Mean nearest-neighbour distance and surface energy, computed for films with (110) faces

Calculations with MEAM in LAMMPS 22 Jul 2025 gave the mean nearest-neighbour distance and surface energy of 8 films with (110) faces shown in the table.

| crystal | crystal structure | film | mean nearest-neighbour distance (Å) | surface energy (J/m²) |
|---|---|---|---|---|
| CoCu2(110) | fluorite | 5.9 Å | 2.3534 | 0.9 |
| Al2CoNi(110) | P4/mmm | 6.0 Å | 2.4210 | 1.5 |
| AlPt(110) | CsCl type | 4.3 Å | 2.6597 | 1.7 |
| Pd(110) | fcc | 13.9 Å | 2.6955 | 1.7 |
| CuPt(110) | P4mm | 3.9 Å | 2.5245 | 1.8 |
| FePd(110) | P4/mmm | 7.7 Å | 2.6152 | 2.1 |
| NbC(110) | rock salt | 14.3 Å | 2.2395 | 2.7 |
| Rh(110) | fcc | 13.4 Å | 2.6835 | 2.9 |

In this table, surface energy does not follow mean nearest-neighbour distance in any clear way.